Transverse speed of sound, Young's modulus, Poisson's ratio and bulk modulus in a set of crystals of three elements

Using the unnamed code with PBEsol, the transverse speed of sound, Young's modulus, Poisson's ratio and bulk modulus of 19 crystals of three elements were calculated, and they are listed in the following table.

```
crystal	structure	transverse speed of sound (km/s)	Young's modulus (GPa)	Poisson's ratio	bulk modulus (GPa)
Ca3La3Cd2	R-3m	1.44	28	0.344	30.0
LiInTe2	Fd-3m	1.87	53	0.257	36.1
NaSbSe2	R-3m	2.16	58	0.255	39.3
In2SeS	P4/mmm	1.84	56	0.350	62.3
CaMnF6	Fm-3m	3.07	66	0.325	62.5
Th8CdCu3	P422	1.65	85	0.323	80.0
LaNdS2	P4/mmm	2.71	114	0.270	82.4
CrReO4	P-43m	1.52	41	0.420	84.5
PdPt3Se8	R-3	1.90	95	0.372	122.9
Hf2CN4	P-3m1	1.98	92	0.413	177.1
Al4Ni3Pt	Cmmm	2.96	187	0.328	180.5
InMoO4	Cmmm	3.55	212	0.322	197.8
TiSnO4	Cmmm	4.20	259	0.294	209.4
Mn4Co3Pt	P4/mmm	3.19	269	0.288	211.4
Al4CuIr5	P4/mmm	3.01	331	0.279	249.5
Zr2CN	P4/mmm	5.11	438	0.208	254.3
IrWO4	Cmmm	2.89	254	0.355	291.9
HfVN2	P-6m2	3.79	396	0.276	294.4
Zr3Ta5N8	Amm2	3.93	477	0.253	322.4
```

The highest bulk modulus belongs to Zr3Ta5N8, at 322.4 GPa, while Ca3La3Cd2 has the lowest, at 30.0 GPa. The bulk modulus and the Young's modulus tend to rise together: a higher bulk modulus usually goes with a higher Young's modulus.

The tendency does not hold for CrReO4 and NaSbSe2. Although the bulk modulus of CrReO4 is higher (84.5 GPa against 39.3 GPa), its Young's modulus is lower (41 GPa against 58 GPa). Taking the 4 crystals that contain nitrogen separately, their mean bulk modulus is 262.1 GPa, compared with 129.4 GPa for the remaining crystals.